### Mean nearest-neighbour distance, elastic constant C12 and elastic constant C13 of crystals that contain silver

This entry collects calculated values of the mean nearest-neighbour distance, elastic constant C12 and elastic constant C13 for 12 crystals that contain silver. All calculations were carried out in UPET at the PET-OMAD-S level.

```
crystal,mean nearest-neighbour distance (Å),C12 (GPa),C13 (GPa)
TiAgIr2 (P4/mmm),2.72,165,188.0
InAgAu4 (R3),2.89,132,117.4
Ag6RhIr (P-6m2),2.80,128,96.6
SrAgO2 (P4/mmm),2.23,113,30.8
Al2CuAg (R3m),2.62,82,67.5
Zr4AgAu (P4/mmm),2.97,72,107.8
AgSe3 (P4/mmm),2.58,56,19.7
BaZrAg2Sb4 (P4mm),2.97,55,43.3
AlAgHg2Se4 (I-42m),2.50,49,47.6
YAgSn (P-62m),2.91,48,58.8
Mg2Ag (P6_3/mmc),2.85,28,26.6
Na2InAgP2 (P-4m2),2.76,20,24.1
```

The elastic constant C13 ranges from 19.7 GPa for AgSe3 to 188.0 GPa for TiAgIr2. Taken as a whole, the data suggest that a higher elastic constant C13 is usually accompanied by a higher elastic constant C12. YAgSn and SrAgO2 illustrate that the relation is not strict: YAgSn has the higher elastic constant C13 of the two (58.8 GPa against 30.8 GPa), yet the lower elastic constant C12 (48 GPa against 113 GPa).

Calculations of this kind do not establish whether all of these crystals can be made, and some of them exist only on paper.